**Crystals of space group P3m1: formation energy and Poisson's ratio**

This table contains 13 crystals of space group P3m1 with their formation energy and Poisson's ratio, calculated with PBEsol in GPAW.

```
crystal     formation energy (eV/atom)  Poisson's ratio
LuYO3                           −3.580           0.3580
CsRbTiF6                        −3.269           0.3056
NaLi5As2                        −0.631           0.1999
NaLi5Sb2                        −0.586           0.1992
ZnCd2Se3                        −0.578           0.3516
NaLi5Bi2                        −0.510           0.2020
CdSn2Se2S                       −0.448           0.3253
ZnHgSe2                         −0.414           0.3507
Cd3Hg3Se5S                      −0.397           0.3752
ZnHg2Te2S                       −0.272           0.3496
AlGa2Sb2As                      −0.170           0.2706
Ga2BiAs                         −0.065           0.2882
Ge7C                             0.347           0.2519
```

Poisson's ratio: maximum 0.3752 for Cd3Hg3Se5S, minimum 0.1992 for NaLi5Sb2. In this table, formation energy does not follow Poisson's ratio in any clear way. In the series NaLi5As2 0.1999, NaLi5Sb2 0.1992, NaLi5Bi2 0.2020, one element is replaced by the next heavier member of its group. Poisson's ratio does not change monotonically. Crystals that contain sodium (3 entries) have a mean Poisson's ratio of 0.2004, the others one of 0.3227.